This table contains calculated values of the density of states near the Fermi level, formation energy, Fermi velocity and lattice parameter a for 7 crystals of the Cu3Au type. The calculations were made with AM05 in Quantum ESPRESSO 7.5.

```
crystal,DOS within 0.2 eV of the Fermi level (states/eV per atom),formation energy (eV/atom),mean Fermi velocity (×10⁵ m/s),a (Å)
ZnPt3,0.84,-0.317,4.52,3.87
Ir3Si,0.93,-0.204,3.00,3.78
Li3Si,0.52,-0.060,6.52,3.92
Cu3Au,0.26,-0.044,8.60,3.71
ZnAg3,0.27,-0.041,12.26,3.99
ZnAl3,0.36,0.025,14.50,3.97
ZnGa3,0.33,0.031,15.52,4.04
```

A tendency is seen for the Fermi velocity to be higher in crystals whose lattice parameter a is larger. ZnPt3 does not follow this tendency. Compared with Cu3Au, it has the larger lattice parameter a (3.87 Å against 3.71 Å), but the lower Fermi velocity (4.52 ×10⁵ m/s against 8.60 ×10⁵ m/s). Averaged over the 4 crystals that contain zinc, the lattice parameter a is 3.97 Å. Over the other crystals it is 3.80 Å.